## Computed outward shift of the neighbours and maximum shift of a host atom of point defects in crystals that contain antimony

The table below lists the outward shift of the neighbours and maximum shift of a host atom of 12 point defects in crystals that contain antimony, calculated with PET-OMat-S+D3(BJ) in UPET.

| crystal | crystal structure | defect | mean outward shift of neighbours (Å) | max. shift of a host atom (Å) |
|---|---|---|---|---|
| Bi2Sb2Te3S3 | Cm | Bi vacancy (next to 4 S and 1 Te), cell of 29 atoms | 0.23 | 0.55 |
| NaSbO3 | R-3 | Sb vacancy, cell of 39 atoms | 0.21 | 0.24 |
| Sb2Te2S | P3m1 | Sb vacancy (site 5 of 6), cell of 44 atoms | 0.15 | 0.33 |
| Ga5SbAs4 | Cm | As-on-Ga antisite (site 5 of 5), cell of 30 atoms | 0.11 | 0.15 |
| Sb4Te3Se2S | – | Te-on-Se antisite (6-fold site), sheet, cell of 20 atoms | 0.09 | 0.17 |
| Bi2Sb2Te5Se | Pm | Bi-on-Sb antisite (next to 1 Se and 5 Te), cell of 30 atoms | 0.05 | 0.09 |
| Bi2Sb2Te3Se3 | R3m | Bi-on-Sb antisite (site 1 of 2), cell of 30 atoms | 0.05 | 0.07 |
| LiSbBr4 | R-3m | Sb-on-Li antisite, cell of 24 atoms | 0.04 | 0.10 |
| Ti2InPt2Sb | I-42d | Ti-on-Pt antisite, cell of 24 atoms | 0.01 | 0.09 |
| InSb | zinc blende | In-on-Sb antisite, cell of 32 atoms | -0.03 | 0.03 |
| NaSnSb | P6_3mc | Sn vacancy, cell of 23 atoms | -0.53 | 0.61 |
| Ga3SbAsP | Imm2 | Sb vacancy, cell of 29 atoms | -0.53 | 0.66 |

The largest maximum shift of a host atom in the table belongs to the Sb vacancy in Ga3SbAsP and the smallest maximum shift of a host atom to the In-on-Sb antisite in InSb. If you sort the crystals by outward shift of the neighbours, the maximum shift of a host atom column shows no clear pattern.